# Calculated effective hole mass and formation energy of crystals of space group C2/m

In what follows, 7 crystals of space group C2/m are compared by their effective hole mass and formation energy, all calculated with LDA in SIESTA.

```
crystal,hole mass (mₑ),formation energy (eV/atom)
NaLi5Br2Cl4,1.0,-2.015
ZrHf2S6,0.5,-1.789
Zn2GeSnO6,3.5,-1.838
TaNO,1.0,-2.418
LiScZr2O6,1.4,-3.501
Mg2ZnC3N6,0.9,-0.681
GaSbS3,0.6,-0.506
```

Across the table, the formation energy is highest for GaSbS3 (−0.506 eV/atom) and lowest for LiScZr2O6 (−3.501 eV/atom). As a rule, the formation energy tends to be lower where the effective hole mass is larger. One exception is Zn2GeSnO6: its effective hole mass is larger than that of TaNO (3.5 mₑ against 1.0 mₑ), yet its formation energy, −1.838 eV/atom, is higher than that of TaNO, −2.418 eV/atom. On average, the formation energy is −2.586 eV/atom for the 3 crystals that contain oxygen, against −1.248 eV/atom for the rest.

It should be kept in mind that calculations like these say nothing about whether each crystal can be made, and some are known only on paper.